## Films that contain silicon and their minimum direct gap, ionisation energy and electron affinity

Below are 10 films that contain silicon with their minimum direct gap, ionisation energy and electron affinity. The values come from calculations with LDA, run in Quantum ESPRESSO. The geometries used here were relaxed with another method, r2SCAN.

```json
[
  {"crystal": "SiC(100)", "crystal structure": "C2/m", "film": "19.9 Å", "minimum direct gap (eV)": 0.9, "ionisation energy (eV)": 4.33, "electron affinity (eV)": 3.802},
  {"crystal": "SiGe(100)", "crystal structure": "Ama2", "film": "7.8 Å, H-capped", "minimum direct gap (eV)": 1.1, "ionisation energy (eV)": 4.69, "electron affinity (eV)": 3.625},
  {"crystal": "Si3Sn(11-20)", "crystal structure": "P3m1", "film": "8.0 Å, H-capped", "minimum direct gap (eV)": 1.9, "ionisation energy (eV)": 4.88, "electron affinity (eV)": 3.484},
  {"crystal": "SiSn(11-20)", "crystal structure": "wurtzite", "film": "8.5 Å, H-capped", "minimum direct gap (eV)": 1.6, "ionisation energy (eV)": 4.89, "electron affinity (eV)": 3.485},
  {"crystal": "Si6GeC(11-20)", "crystal structure": "R3m", "film": "3.7 Å", "minimum direct gap (eV)": 0.8, "ionisation energy (eV)": 5.17, "electron affinity (eV)": 4.620},
  {"crystal": "AlSiP3(001)", "crystal structure": "Pnma", "film": "12.1 Å", "minimum direct gap (eV)": 0.6, "ionisation energy (eV)": 5.29, "electron affinity (eV)": 4.897},
  {"crystal": "LiInSi2O6(001)", "crystal structure": "C2/c", "film": "10.1 Å", "minimum direct gap (eV)": 1.6, "ionisation energy (eV)": 6.32, "electron affinity (eV)": 4.719},
  {"crystal": "SnSiO4(010)", "crystal structure": "Cmmm", "film": "12.9 Å", "minimum direct gap (eV)": 1.6, "ionisation energy (eV)": 7.59, "electron affinity (eV)": 5.973},
  {"crystal": "SiGeO4(001)", "crystal structure": "P-42_1m", "film": "5.6 Å", "minimum direct gap (eV)": 3.2, "ionisation energy (eV)": 8.28, "electron affinity (eV)": 5.361},
  {"crystal": "SiO2(100)", "crystal structure": "rutile", "film": "12.6 Å", "minimum direct gap (eV)": 4.7, "ionisation energy (eV)": 8.80, "electron affinity (eV)": 4.098}
]
```

Crystals with a larger electron affinity mostly have a higher ionisation energy. Compare AlSiP3(001) and SiO2(100). AlSiP3(001) has a larger electron affinity, 4.897 eV against 4.098 eV. Yet its ionisation energy is lower, 5.29 eV against 8.80 eV. SiC(100) and Si3Sn(11-20) are another exception. SiC(100) has the larger electron affinity (3.802 eV against 3.484 eV), but its ionisation energy is lower: 4.33 eV against 4.88 eV.